### Comparing band gap, minimum optical phonon frequency, density and volume per atom across crystals that contain gallium

Here we have calculated the band gap, minimum optical phonon frequency, density and volume per atom for 11 crystals that contain gallium, using vdW-DF-cx as the method and SIESTA 5.4.2 as the program, and collected the results in a table.

| crystal | band gap (eV) | min. optical phonon at Γ (cm⁻¹) | density (g/cm³) | volume per atom (Å³) |
|---|---|---|---|---|
| Ga2Te2Se (R-3m) | 0.0 | -67 | 6.154 | 25.56 |
| GaInS2 (P-6m2) | 1.0 | 19 | 4.313 | 23.93 |
| GaIn3Sb2As2 (R3m) | 0.0 | 29 | 5.438 | 30.82 |
| Ga2Cu (P4/mmm) | 0.0 | 68 | 7.277 | 15.44 |
| GaAgO2 (R-3m) | 0.6 | 72 | 7.108 | 12.24 |
| GaInS2 (R3m) | 0.9 | 51 | 4.290 | 24.06 |
| GaSb (wurtzite) | 0.0 | 34 | 5.372 | 29.60 |
| GaSe (R3m) | 0.8 | 57 | 4.894 | 25.23 |
| GaCuS2 (R-3m) | 0.6 | 56 | 4.178 | 19.61 |
| GaInSe2 (P-6m2) | 0.4 | -26 | 5.232 | 27.17 |
| VGa (P4/mmm) | 0.0 | 179 | 7.274 | 13.77 |

If we sort the table by minimum optical phonon frequency, VGa comes out on top with 179 cm⁻¹, and Ga2Te2Se sits at the bottom with -67 cm⁻¹. The volume per atom and the minimum optical phonon frequency generally move in opposite directions here: where the volume per atom is larger, the minimum optical phonon frequency is usually lower.

We should not expect the rule to hold for every pair. For GaIn3Sb2As2 and Ga2Te2Se, the volume per atom values are 30.82 Å³ and 25.56 Å³, so GaIn3Sb2As2 has the larger one, but the minimum optical phonon frequency values are 29 cm⁻¹ and -67 cm⁻¹, and the minimum optical phonon frequency of GaIn3Sb2As2 is higher. Another case worth looking at is GaSb, whose volume per atom of 29.60 Å³ is larger than the 23.93 Å³ of GaInS2 (P-6m2), while its minimum optical phonon frequency of 34 cm⁻¹ is nevertheless higher than the 19 cm⁻¹ we find for GaInS2 (P-6m2). A similar volume per atom does not guarantee a similar minimum optical phonon frequency, as Ga2Te2Se and GaSe show. With 25.56 Å³ and 25.23 Å³, their volume per atom hardly differs, but the minimum optical phonon frequency is -67 cm⁻¹ and 57 cm⁻¹ respectively. It can also help to split the table into groups. The 3 crystals that contain selenium have a mean minimum optical phonon frequency of -12 cm⁻¹, while the rest have a mean of 64 cm⁻¹. In this table a negative phonon frequency should be read as an imaginary one. When a structure has an imaginary frequency, it is not stable in this form.